Listed here are the maximum gap near the Fermi level, outward shift of the neighbours and maximum shift of a host atom of 12 germanium vacancies, as obtained from rev-vdW-DF2 calculations run in VASP 6.6.1.

```
crystal	crystal structure	defect	max. gap near the Fermi level (eV)	mean outward shift of neighbours (Å)	max. shift of a host atom (Å)
GeO	P4/nmm	Ge vacancy, cell of 31 atoms	1.341	0.177	0.178
GeSnO2	P4/nmm	Ge vacancy, cell of 31 atoms	0.891	0.238	0.242
GeSe	Pnma	Ge vacancy, cell of 31 atoms	0.741	-0.068	0.274
Sc2Ge2Te5	P-3m1	Ge vacancy, cell of 35 atoms	0.738	-0.014	0.293
Ge3SnSe4	Pm	Ge vacancy (site 1 of 3), cell of 31 atoms	0.568	0.000	0.254
Ge2SnTe2Se	P3m1	Ge vacancy (next to 6 Te), cell of 23 atoms	0.522	-0.042	0.364
ScGe2SbTe5	P3m1	Ge vacancy (site 1 of 2), cell of 35 atoms	0.497	-0.047	0.347
GeSb2Te4	R3m	Ge vacancy, cell of 27 atoms	0.279	-0.030	0.203
GeSb2Se4	R3m	Ge vacancy, cell of 27 atoms	0.261	-0.004	0.210
GeBiSbS4	R3m	Ge vacancy, cell of 27 atoms	0.252	-0.081	0.906
GeSb2S4	R3m	Ge vacancy, cell of 27 atoms	0.243	-0.102	0.912
YInGe2Te5	P3m1	Ge vacancy (site 1 of 2), cell of 35 atoms	0.233	0.024	0.293
```

- Of the crystals in the table, the Ge vacancy in GeSnO2 has the largest outward shift of the neighbours (0.238 Å) and the Ge vacancy in GeSb2S4 the smallest (-0.102 Å).
- There is a tendency for the maximum shift of a host atom to be smaller when the outward shift of the neighbours is larger.
- One exception is the Ge vacancy in YInGe2Te5. Its outward shift of the neighbours is larger than that of the Ge vacancy in GeSb2Te4 (0.024 Å against -0.030 Å), and still its maximum shift of a host atom, at 0.293 Å, is larger than that of the Ge vacancy in GeSb2Te4, at 0.203 Å.
- Averaged over the 5 crystals that contain antimony, the outward shift of the neighbours is -0.053 Å. The remaining crystals give a mean of 0.045 Å.